Table of shear modulus and mean nearest-neighbour distance for crystals of space group P-4m2

For 16 crystals of space group P-4m2, the shear modulus and mean nearest-neighbour distance were computed with PBE using SIESTA, and the results are given in the table.

```
crystal     shear modulus (GPa)  mean nearest-neighbour distance (Å)
HgCdTe2                      15                                 2.85
NaLi2AgSe2                   13                                 2.77
HgZnTe2                      21                                 2.76
GaAlSb2                      30                                 2.70
Al2SbAs                      34                                 2.57
CdHgS2                       16                                 2.56
Zn2TeSe                      22                                 2.55
AlInP2                       38                                 2.45
Al2AsP                       44                                 2.43
Si3Ge                        58                                 2.40
In2PN                        35                                 2.34
ScInN2                       43                                 2.14
ZnCdO2                       21                                 2.07
CdCuO2                       35                                 2.05
MgZnO2                       37                                 2.00
GaAlN2                      108                                 1.93
```

At 2.85 Å, HgCdTe2 has the largest mean nearest-neighbour distance in the table, and GaAlN2, at 1.93 Å, has the smallest. Across the table, the mean nearest-neighbour distance is usually smaller where the shear modulus is higher. The tendency does not hold for AlInP2 and ZnCdO2: AlInP2 has the higher shear modulus of the two, 38 GPa against 21 GPa, but its mean nearest-neighbour distance, 2.45 Å, is larger than that of ZnCdO2, 2.07 Å.